## Crystals of space group P-42m that contain nitrogen and their lattice parameter a and band gap

Using Quantum ESPRESSO 7.5 at the PBEsol level, we obtain the lattice parameter a and band gap for 10 crystals of space group P-42m that contain nitrogen. The table below summarizes them.

| crystal | a (Å) | band gap (eV) |
|---|---|---|
| ScGaB2N4 | 3.9959 | 2.24 |
| AlGa2BN4 | 4.2530 | 2.88 |
| AlGa6InN8 | 4.5449 | 1.53 |
| YAl2GaN4 | 4.6018 | 1.83 |
| AlGa2AsN4 | 4.6086 | 0.00 |
| YAlGa2N4 | 4.6865 | 1.48 |
| AlGa2SbN4 | 4.6954 | 0.00 |
| ScGaIn2N4 | 4.8506 | 1.33 |
| Y2ScAlN4 | 4.9725 | 0.86 |
| Y2ScGaN4 | 5.0219 | 0.53 |

The table shows a general tendency for the lattice parameter a to drop as the band gap grows. Compare ScGaIn2N4 with AlGa2AsN4. The band gap of ScGaIn2N4 is larger (1.33 eV against 0.00 eV), while its lattice parameter a is larger (4.8506 Å against 4.6086 Å). Y2ScGaN4 shows the largest lattice parameter a in the table (5.0219 Å), while ScGaB2N4 shows the smallest (3.9959 Å). Whether every crystal considered here can be made lies beyond what such calculations show. A few exist only on paper.